### Results for crystals that contain lithium: elastic constant C44, Grüneisen parameter and entropy at 298 K

This table lists the elastic constant C44, Grüneisen parameter and entropy at 298 K of 12 crystals that contain lithium, as calculated with PBEsol in VASP.

\begin{tabular}{lrrrr}
\hline
crystal & structure & C44 (GPa) & Grüneisen parameter at 300 K & entropy at 298 K (J/(K·mol of atoms)) \\
\hline
LiOsO3 & R3c & 116.88 & 1.4 & 18 \\
LiAl2Pt & Heusler & 112.23 & 1.8 & 25 \\
LiCu2Si & Heusler & 106.14 & 2.0 & 27 \\
LiGa2Ir & Heusler & 88.92 & 1.9 & 33 \\
LiNi2Sn & Heusler & 78.96 & 1.7 & 30 \\
Li2GaIr & F-43m & 74.32 & 1.4 & 27 \\
LiLuO2 & I4\_1/amd & 71.81 & 0.8 & 23 \\
Li2CuSb & F-43m & 65.06 & 1.7 & 30 \\
Li2GaAu & F-43m & 59.59 & 1.7 & 31 \\
BaLiAs & P-6m2 & 18.23 & 1.3 & 36 \\
LiPb & CsCl type & 17.37 & 1.6 & 41 \\
LiI & rock salt & 15.19 & 2.0 & 41 \\
\hline
\end{tabular}

Crystals with a higher elastic constant C44 mostly have a lower entropy at 298 K. Not every pair follows this. For LiGa2Ir, the elastic constant C44 is higher than for LiLuO2 (88.92 GPa against 71.81 GPa), but the entropy at 298 K is higher (33 J/(K·mol of atoms) against 23 J/(K·mol of atoms)).